The table covers 9 crystals of three elements. Their density, volume per atom and density of states near the Fermi level were obtained from calculations with PBE+D3(BJ) in VASP. The column for mean atomic mass is derived from the formula alone.

```
crystal,structure,density (g/cm³),mean atomic mass (u),volume per atom (Å³),DOS within 0.2 eV of the Fermi level (states/eV per atom)
NbBiTe4,P-6m2,8.0,135.38,28.06,0.87
HfMoSe4,P2/m,7.7,98.39,21.19,0.59
Ti2Se3S,Cm,5.1,60.78,19.94,0.26
VMnS4,P-6m2,4.1,39.02,15.88,0.65
V2TeSe3,P3m1,6.5,77.73,19.97,0.59
ZrSnTe4,P-3m1,6.7,120.06,29.89,0.36
SnTeS,R3m,6.1,92.79,25.21,0.62
ReTeS,P-3m1,9.6,115.29,19.95,0.68
ScBP2,P-3m1,3.5,29.43,13.84,0.47
```

The largest volume per atom belongs to ZrSnTe4 and the smallest volume per atom to ScBP2. Crystals with a larger volume per atom tend to have a higher mean atomic mass as well. SnTeS and ReTeS do not follow this: SnTeS has the larger volume per atom (25.21 Å³ against 19.95 Å³), but its mean atomic mass is lower (92.79 u against 115.29 u). Averaged over the 5 crystals that contain tellurium, the volume per atom is 24.62 Å³, against 17.71 Å³ for the rest.